The density, band gap and mean nearest-neighbour distance of 7 crystals of space group Pnma that contain oxygen are given below. These values come from calculations with rVV10 in the unnamed plane-wave code. Note on the mass column: it comes from the formula alone, not from the calculations.

\begin{tabular}{lrrrr}
\hline
crystal & density (g/cm³) & band gap (eV) & mean nearest-neighbour distance (Å) & mean atomic mass (u) \\
\hline
HgO & 10.536 & 1.032 & 2.0770 & 108 \\
SnO & 5.648 & 1.500 & 2.1629 & 67 \\
MoO3 & 4.624 & 1.852 & 1.7773 & 36 \\
BiBrO & 7.454 & 2.560 & 2.5096 & 102 \\
SnSO4 & 4.292 & 3.652 & 1.6467 & 36 \\
H4CN2O & 1.537 & 4.892 & 1.0859 & 8 \\
CO2 & 1.735 & 6.286 & 1.1724 & 15 \\
\hline
\end{tabular}

The density and the band gap are roughly opposed here. A higher density generally comes with a smaller band gap. An example against the trend is BiBrO compared with SnO. With 7.454 g/cm³ against 5.648 g/cm³, BiBrO has the higher density. Its band gap, however, is larger: 2.560 eV against 1.500 eV. Of all the crystals, CO2 has the largest band gap, with 6.286 eV. At the other end stands HgO, with 1.032 eV.